We run PBE+D3(BJ) calculations in VASP on 14 crystals that contain antimony and collect their volume per atom and density in the table below. The mean atomic mass in the table doesn't come from the calculations. We get it straight from the formula.

| crystal | structure | volume per atom (Å³) | mean atomic mass (u) | density (g/cm³) |
|---|---|---|---|---|
| SbTeI | P2_1/c | 36.32 | 125.4 | 5.734 |
| InSb3Te6 | R3m | 31.07 | 124.6 | 6.657 |
| BiSb3Te4Se2 | Cm | 30.21 | 124.3 | 6.830 |
| BiSbTe2S | R3m | 29.41 | 123.6 | 6.978 |
| Bi2SbAsTe3Se3 | Pm | 28.73 | 123.4 | 7.133 |
| VSbTe4 | Pmn2_1 | 26.11 | 113.9 | 7.241 |
| BiSbSe3 | R-3m | 27.15 | 113.5 | 6.944 |
| Sb4Te4SeS | Pm | 29.12 | 110.8 | 6.320 |
| InSbTe2S | R3m | 28.23 | 104.8 | 6.162 |
| Sb2TeSeS | P2_1/m | 27.62 | 96.4 | 5.798 |
| SnBiSbS4 | I-4m2 | 24.72 | 82.5 | 5.543 |
| AlB2Sb3 | P-3m1 | 20.46 | 69.0 | 5.598 |
| Al2SbP | R3m | 24.41 | 51.7 | 3.516 |
| Nb2SbAsO8 | Pm | 15.12 | 42.5 | 4.670 |

When the mean atomic mass goes up, the volume per atom mostly goes up with it. Compare VSbTe4 with InSbTe2S. With 113.9 u against 104.8 u, VSbTe4 has the higher mean atomic mass, yet its volume per atom of 26.11 Å³ comes out smaller than the 28.23 Å³ we find for InSbTe2S. Averaging the volume per atom over the 9 crystals that contain tellurium gives 29.65 Å³. Over the remaining crystals it gives 22.37 Å³.